For 6 crystals of space group I4/mmm I computed the density and volume per atom with LDA in VASP 6.6.1, and the results are collected in the table below. The mean atomic mass does not depend on the calculations at all, as it is fixed by the formula.

| crystal | density (g/cm³) | volume per atom (Å³) | mean atomic mass (u) |
|---|---|---|---|
| In4Au3 | 12.28 | 20.3 | 150 |
| LiAu3 | 15.94 | 15.6 | 149 |
| Ta3Cu4 | 13.71 | 13.8 | 114 |
| Sr2TiO4 | 5.22 | 13.1 | 41 |
| Eu2TiO4 | 7.84 | 12.6 | 59 |
| Pr2CuO4 | 7.83 | 12.4 | 58 |

Crystals with a larger volume per atom tend to have a higher mean atomic mass as well, though the trend is not strict. This does not hold for Sr2TiO4 and Eu2TiO4: the volume per atom of Sr2TiO4 is larger (13.1 Å³ compared with 12.6 Å³), but its mean atomic mass is lower, 41 u against 59 u. Of all the entries, In4Au3 shows the largest volume per atom (20.3 Å³) and Pr2CuO4 the smallest (12.4 Å³).